Lattice parameter b, maximum zone-centre phonon frequency without LO shift and lattice parameter c for a set of crystals of space group I2_12_12_1

For 9 crystals of space group I2_12_12_1, the lattice parameter b, maximum zone-centre phonon frequency without LO shift and lattice parameter c were calculated with PET-MAD-S 1.6 in UPET, and the results are collected in the table.

```
crystal    b (Å)  max. phonon at Γ, no LO shift (cm⁻¹)   c (Å)
InAgTeS   6.3239                                 287.5  12.119
MgSnAsP   6.0582                                 333.1  11.688
HgSiSbAs  6.1831                                 358.1  11.602
GaCuTeSe  5.8491                                 218.0  11.598
GaCuAsBr  5.8744                                 307.6  11.265
AlCuBrN   4.9041                                 832.1  10.965
AlAuSeS   5.8685                                 408.0  10.950
BeGeTeC   4.9811                                 609.5  10.884
AlAgSeS   5.9556                                 418.9  10.619
```

Crystals with a higher maximum zone-centre phonon frequency without LO shift tend to have a smaller lattice parameter c. The trend does not hold everywhere. Compared with GaCuTeSe, MgSnAsP has a higher maximum zone-centre phonon frequency without LO shift (333.1 cm⁻¹ against 218.0 cm⁻¹), but its lattice parameter c is larger (11.688 Å against 11.598 Å). Of the crystals listed, 3 contain aluminium. Their mean maximum zone-centre phonon frequency without LO shift is 553.0 cm⁻¹, while that of the others is 352.3 cm⁻¹.